I ran PBE+D3(BJ) calculations in ABINIT on 8 crystals that contain iodine, and the table below collects their effective electron mass, band gap and formation energy. Mean atomic masses come from the chemical formulas and are not part of the computed results.

```
crystal  structure  electron mass (mₑ)  mean atomic mass (u)  band gap (eV)  formation energy (eV/atom)
Mg4I7Br       P3m1                0.57                    89           3.49                     -1.4306
MgI2     CdI2 type                0.46                    93           3.49                     -1.3873
CdPbI4        P3m1                0.50                   138           1.91                     -0.9092
ZnPbI4        P3m1                0.46                   130           1.40                     -0.8317
HgPbI4        P3m1                0.58                   153           1.17                     -0.7421
HgIBr        P-4m2                0.19                   136           0.87                     -0.5982
MgB2I8       P-3m1                0.40                    96           0.81                     -0.3982
HgIF         P-4m2                0.14                   115           0.56                     -0.9319
```

For effective electron mass, the range runs from 0.14 mₑ for HgIF up to 0.58 mₑ for HgPbI4. As a rule, the effective electron mass is larger where the band gap is larger, with some exceptions. Compare MgI2 with HgPbI4: MgI2 has the larger band gap (3.49 eV versus 1.17 eV), but an effective electron mass (0.46 mₑ) that is smaller than that of HgPbI4 (0.58 mₑ). For the 3 entries that contain mercury, the mean effective electron mass comes to 0.30 mₑ. For the others it is 0.48 mₑ.